For 17 crystals with the rutile structure, the lattice parameter c, mean nearest-neighbour distance and density were calculated with PET-OMAD-S using UPET, and the values are given below. The mean atomic mass is included for reference and follows from the formula rather than from the calculations.

```
crystal   c (Å)  mean atomic mass (u)  mean nearest-neighbour distance (Å)  density (g/cm³)
SiO2     2.6806                  20.0                               1.7665              4.2
CaF2     3.5335                  26.0                               2.2423              2.8
Mo2N     2.8240                  68.6                               2.0387              9.4
SnS2     3.7735                  60.9                               2.5085              4.4
Li2O     3.0500                  10.0                               1.8903              1.8
Ti2N     3.0052                  36.6                               2.0574              5.1
NbO2     2.8782                  41.6                               2.0082              5.9
RuPb2    3.3216                 171.8                               2.6619             11.1
CaBr2    4.3276                  66.6                               2.8665              3.4
CaCl2    4.1459                  37.0                               2.7182              2.2
ZrO2     3.2371                  41.1                               2.0965              5.4
PbBr2    4.5241                 122.3                               3.0026              5.4
ZnF2     3.1306                  34.5                               2.0272              4.9
VO2      2.7458                  27.6                               1.8929              4.8
IrO2     3.1536                  74.7                               1.9526             11.8
WS2      3.2111                  82.7                               2.3555              7.6
RuSn2    3.2360                 112.8                               2.5822              8.1
```

The lowest density was calculated for Li2O and the highest for IrO2, with values of 1.8 g/cm³ and 11.8 g/cm³ respectively. Where the mean atomic mass is higher, the density is mostly higher too. An exception is found in CaBr2 and Ti2N: the mean atomic mass of CaBr2 is higher (66.6 u against 36.6 u), yet its density is lower (3.4 g/cm³ against 5.1 g/cm³). The lower density of CaBr2 compared with Ti2N is accounted for by its volume per atom of 32.67 Å³, against 12.02 Å³. As density is mean atomic mass over volume per atom, this difference in volume more than offsets the heavier atoms of CaBr2. For the 3 entries that contain calcium, the mean density comes to 2.8 g/cm³. The other entries give a mean of 6.4 g/cm³. When one element is replaced by heavier members of its group, the density varies without a consistent direction: CaF2 2.8 g/cm³, CaCl2 2.2 g/cm³, CaBr2 3.4 g/cm³.